## Computed minimum direct gaps for selected crystals that contain tin

For this exercise, the minimum direct gaps of 19 crystals that contain tin were calculated with revPBE, using GPAW, and collected in the table below. The calculations started from structures that had been relaxed with PBEsol. The column for mean atomic mass did not come from the calculations. It was worked out from the formula.

```
crystal            structure  mean atomic mass (u)  minimum direct gap (eV)
Ba2SnO4               I4/mmm                    65                      3.2
TiSnPb2O6               I4mm                    68                      2.7
SrZrSnPbO6            P4/mmm                    60                      2.5
SrSnO3      cubic perovskite                    51                      2.3
SrCaSn2O6              I-42m                    46                      2.2
SnO2                  P6_222                    50                      2.2
SrSn2PbO6              I-42m                    63                      2.2
TiSnPb2O6               P4mm                    68                      2.1
SnH5CN2Cl3              Amm2                    23                      1.6
SrTi2SnO6              Fm-3m                    40                      1.6
Zn2GeSnO6                 R3                    42                      1.4
HfSn2O6               I4/mmm                    57                      1.2
ZnSnSe2                 P3m1                    86                      1.1
SnH5CBr3N2              Amm2                    34                      0.9
Cd2GeSnO6                 R3                    51                      0.8
SnH5CI3N2               Amm2                    45                      0.6
Na2CdSnSe4              C2/m                    74                      0.4
Si4Ge5Sn                  Cm                    59                      0.3
Si3GeSn2                Imm2                    66                      0.2
```

Reading down the column, we found the largest minimum direct gap for Ba2SnO4 (3.2 eV) and the smallest minimum direct gap for Si3GeSn2 (0.2 eV). Comparing the columns for minimum direct gap and mean atomic mass revealed no clear tendency in either direction. Taking only the 12 crystals that contain oxygen, we obtained a mean minimum direct gap of 2.0 eV, compared with 0.7 eV for all others.

The calculations said nothing about whether every one of these crystals can be synthesised. Some are known only as predictions.